Densities of states near the Fermi level for a set of crystals of space group R3m

For 8 crystals of space group R3m, we calculated the densities of states near the Fermi level with r2SCAN, using VASP 6.6.1. The results are collected in the table below. All structures were first relaxed with PBE and then used as they were. No calculation was needed for the mean atomic mass, which is given by the formula.

| crystal | DOS within 0.2 eV of the Fermi level (states/eV per atom) | mean atomic mass (u) |
|---|---|---|
| TiMoN | 0.49 | 52.61 |
| ZrHfTi2N4 | 0.34 | 52.68 |
| Hf2NbN2 | 0.35 | 95.58 |
| HfWCN | 0.30 | 97.09 |
| In4BSb5 | 0.09 | 107.89 |
| LuYBiP | 0.21 | 125.96 |
| LuYBiAs | 0.14 | 136.94 |
| LuYBiSb | 0.12 | 148.65 |

- Of all entries, TiMoN has the highest density of states near the Fermi level (0.49 states/eV per atom), while In4BSb5 has the lowest (0.09 states/eV per atom).
- As a rule, the mean atomic mass tends to be lower where the density of states near the Fermi level is higher.
- Against the tendency, the mean atomic mass of LuYBiAs is higher than that of In4BSb5 (136.94 u against 107.89 u), even though LuYBiAs has the higher density of states near the Fermi level (0.14 states/eV per atom against 0.09 states/eV per atom).
- The series LuYBiP 0.21 states/eV per atom, LuYBiAs 0.14 states/eV per atom, LuYBiSb 0.12 states/eV per atom replaces one element by the next heavier member of its group, and the density of states near the Fermi level drops each time.